**Computed work function and density of states near the Fermi level for a set of films with (100) faces**

For 9 films with (100) faces, the table reports work function and density of states near the Fermi level as obtained from calculations with PBEsol. These calculations were carried out in GPAW 26.7.0.

| crystal | crystal structure | film | work function (eV) | DOS within 0.2 eV of the Fermi level (states/eV per atom) |
|---|---|---|---|---|
| TaNb3C2(100) | – | 11 Å, Ta at the surface | 3.8 | 0.827 |
| TiAl2(100) | Cmmm | 3.9 Å | 4.2 | 0.789 |
| InNi2Bi(100) | Pmn2_1 | 6.0 Å | 4.5 | 0.691 |
| AlPb(100) | C2/m | 10.6 Å | 4.0 | 0.597 |
| InAgSe2(100) | P4/nmm | 5.9 Å | 4.8 | 0.593 |
| TaAlGa2(100) | – | 8 Å, Al at the surface | 4.5 | 0.494 |
| WSiGe(100) | C2/m | 12.4 Å | 4.5 | 0.458 |
| NiCu5(100) | C2/m | 8.2 Å | 5.0 | 0.454 |
| NiSi(100) | Pnma | 10.3 Å | 4.9 | 0.389 |

TaNb3C2(100) shows the highest density of states near the Fermi level in the table, with 0.827 states/eV per atom. NiSi(100) lies at the other end, with 0.389 states/eV per atom. In most cases, a higher density of states near the Fermi level goes with a smaller work function. InAgSe2(100) runs against this tendency when compared with WSiGe(100). Its density of states near the Fermi level is higher, with 0.593 states/eV per atom as opposed to 0.458 states/eV per atom. Its work function, however, is larger, with 4.8 eV as opposed to 4.5 eV.